The following table gives 9 films that contain platinum together with their work function and net spin moment per atom, as obtained from PBE calculations run in GPAW.

| crystal | crystal structure | film | work function (eV) | net moment per atom (μB) |
|---|---|---|---|---|
| CoPt(101) | P4/mmm | 8.7 Å | 5.17 | 1.15 |
| Ni5Pt(100) | Cmmm | 3.6 Å | 5.15 | 0.70 |
| NiPd2Pt2(100) | – | 8 Å, Ni at the surface | 5.06 | 0.42 |
| AlCo2Pt(110) | – | 8 Å, Pt at the surface | 4.89 | 0.78 |
| Ni2Pt3(111) | – | 12 Å, Ni at the surface | 4.85 | 0.53 |
| FeNiPtMo(110) | P4mm | 3.8 Å | 4.69 | 0.95 |
| Mn3Cu2Pt5Sb5(110) | – | 11 Å, Cu at the surface | 4.64 | 0.84 |
| MnPtSb(110) | half-Heusler | 11.0 Å | 4.55 | 1.35 |
| CePtSi2(001) | Cmcm | 8.5 Å | 3.93 | 0.03 |

The work function and the net spin moment per atom seem to vary independently in this set of crystals, with no clear pattern linking them. The net spin moment per atom ranges from 0.03 μB for CePtSi2(001) up to 1.35 μB for MnPtSb(110).